## Comparing minimum optical phonon frequency and minimum direct gap across crystals of three elements

For 8 crystals of three elements, the minimum optical phonon frequency and minimum direct gap were calculated with PBE+D4. The calculations were done in CP2K 2026.2. The table shows the results. The mean atomic mass follows from the formula alone. No calculation was needed for it.

```
crystal	structure	min. optical phonon at Γ (cm⁻¹)	minimum direct gap (eV)	mean atomic mass (u)
Al2AsP	P3m1	86	2.0	40.0
HgAs2O6	P-31m	100	1.1	49.6
Al2SbP	P3m1	65	0.3	51.7
B2SbAs	P-4m2	157	0.9	54.6
InAgO2	R-3m	74	0.9	63.7
GaInSe2	P6_3mc	-65	0.4	85.6
GaInSe2	R3m	40	0.3	85.6
InAlSb2	I-42d	40	0.6	96.3
```

- The table spans values of the minimum optical phonon frequency from -65 cm⁻¹ to 157 cm⁻¹. The top value is found for B2SbAs. The bottom value is found for GaInSe2 (P6_3mc).
- Most crystals with a higher minimum optical phonon frequency show a lower mean atomic mass. This does not have to hold for every pair.
- Comparing B2SbAs and Al2AsP shows an exception. The minimum optical phonon frequency is higher for B2SbAs (157 cm⁻¹) than for Al2AsP (86 cm⁻¹). The mean atomic mass, however, is higher for B2SbAs (54.6 u) than for Al2AsP (40.0 u).
- I split the table into two groups. The 3 crystals that contain arsenic have a mean minimum optical phonon frequency of 114 cm⁻¹. For the rest, the mean is 31 cm⁻¹.

The phonon frequencies are collected in the table. A frequency below zero in the table is really an imaginary frequency. It tells us that this form of the structure is not stable.